With PET-OMat-S+D3(BJ) in UPET, the volume per atom and elastic constant C33 were calculated for 14 crystals that contain scandium. The table collects the results.

```
crystal           volume per atom (Å³)  C33 (GPa)
Y2Sc3N5 (R-3m)                   12.47     374.62
ScIn5N6 (P31m)                   15.51     200.06
Sc2SeS2 (P-3m1)                  26.89      71.42
Sc2AlN3 (R3)                     12.26     142.96
ScInN2 (P4/mmm)                  12.02     300.65
ScAlCl6 (R3)                     23.99      22.67
Sc3In2N5 (R-3m)                  11.81     339.08
YScIn2N4 (R3m)                   12.74     319.05
ScInCu2O4 (R-3m)                 13.31     347.72
ScAsTeSe2 (R3m)                  24.01      66.74
Sc2Se3 (R-3m)                    23.45      53.94
ScAlGaN3 (P3m1)                   9.67     487.54
Sc2GaIn2N5 (R3m)                 11.48     344.37
YScGa2N4 (I-4)                   13.65     147.62
```

Of all entries, ScAlGaN3 has the highest elastic constant C33 (487.54 GPa) and ScAlCl6 the lowest (22.67 GPa). As a tendency, volume per atom drops as elastic constant C33 grows. Entries with a higher elastic constant C33 generally show a smaller volume per atom. Against this tendency, ScInCu2O4 has a higher elastic constant C33 than ScInN2 (347.72 GPa against 300.65 GPa) but a larger volume per atom (13.31 Å³ against 12.02 Å³). The 3 crystals that contain selenium have a mean elastic constant C33 of 64.03 GPa. For the others, the mean is 275.12 GPa.